## Density of states near the Fermi level and maximum atomic spin moment of crystals of space group R3 that contain oxygen: Calculated Values

For 21 crystals of space group R3 that contain oxygen, the density of states near the Fermi level and maximum atomic spin moment were calculated with PBEsol using GPAW, and the table gives the results. Some of these crystals exist only on paper, and calculations of this kind do not show which can be made.

```
crystal	DOS within 0.2 eV of the Fermi level (states/eV per atom)	max. spin moment of an atom (μB)
ScAl2RuO6	0.55	0.8
FeRuBi2O6	0.64	3.6
NiCu2WO6	0.44	1.6
AlFe2BiO6	0.49	3.6
CdCuSn2O6	0.34	0.6
CrNiBi2O6	0.41	2.1
ScFe2RuO6	0.39	3.5
TiCr3O6	0.38	2.5
TiAl2BiO6	0.53	0.7
GaFe2BiO6	0.50	3.6
Al2RuBiO6	0.43	0.7
NaFeBi2O6	0.30	3.8
TaV2MoO6	0.37	1.3
NbMn2NiO6	0.46	4.0
MnAlBi2O6	0.29	3.5
Cu2SiPbO6	0.51	0.6
Fe3SO6	0.73	3.5
Al2FeRuO6	0.72	3.4
TiMn2BiO6	0.41	4.1
V2RuBiO6	0.91	1.2
TiFe3O6	0.55	3.6
```

Across the table, the density of states near the Fermi level says little about the maximum atomic spin moment. The highest density of states near the Fermi level in the table belongs to V2RuBiO6, at 0.91 states/eV per atom, and the lowest to MnAlBi2O6, at 0.29 states/eV per atom.